Computed density of states near the Fermi level and defect formation energy for point defects in crystals that contain tungsten

We calculated the density of states near the Fermi level and defect formation energy of 19 point defects in crystals that contain tungsten with PBE+D3(BJ) in VASP 6.6.1. The table collects the results.

```
crystal	crystal structure	defect	DOS within 0.4 eV of the Fermi level (states/eV per atom)	defect formation energy (eV)
TaW2MoS8	P-6m2	S vacancy (site 3 of 4), cell of 35 atoms	0.188	3.56
NbW3SeS7	P3m1	Se-on-S antisite (site 2 of 7), cell of 36 atoms	0.192	0.52
NbW3S8	Pmm2	W vacancy (site 2 of 3), cell of 23 atoms	0.242	5.46
VWS4	P-6m2	S vacancy (next to 3 V), cell of 23 atoms	0.246	2.05
NbW2MoSe8	Pmm2	Mo-on-W antisite (site 1 of 2), cell of 24 atoms	0.266	-0.37
Ta2WMoS8	Pmm2	Mo-on-Ta antisite (site 1 of 2), cell of 24 atoms	0.280	0.41
TaWS4	P-3m1	S-on-Ta antisite, cell of 36 atoms	0.281	5.29
NbWS4	P-6m2	W-on-Nb antisite, cell of 24 atoms	0.284	0.54
NbWTeSe3	P3m1	Nb-on-Te antisite, cell of 24 atoms	0.302	1.86
NbWSeS3	P3m1	Nb-on-Se antisite, +2% biaxial strain in the (0001) plane, cell of 24 atoms	0.313	2.61
NbWMo2S8	Pmm2	S vacancy (site 1 of 4), cell of 23 atoms	0.321	3.46
TaWSeS3	P3m1	S-on-Se antisite, cell of 24 atoms	0.348	-0.55
Nb2W2Se7S	P3m1	W-on-Nb antisite (site 1 of 2), cell of 48 atoms	0.349	0.77
W2Mo2Te7Se	Pm	Te vacancy (site 6 of 7), cell of 23 atoms	0.351	2.38
VWSeS3	P3m1	Se vacancy, cell of 23 atoms	0.370	2.77
NbW3Se4S4	P3m1	W vacancy (site 2 of 3), cell of 35 atoms	0.376	5.36
TaWSe2S2	P-6m2	Ta-on-W antisite, cell of 24 atoms	0.460	-1.03
NbWSe4	P-6m2	Se-on-W antisite, cell of 24 atoms	0.540	4.17
NbWSe2S2	P3m1	W vacancy, cell of 23 atoms	0.661	5.20
```

For these crystals, density of states near the Fermi level and defect formation energy are not clearly related. Of all entries, the W vacancy in NbW3S8 has the highest defect formation energy and the Ta-on-W antisite in TaWSe2S2 the lowest defect formation energy, with 5.46 eV and -1.03 eV.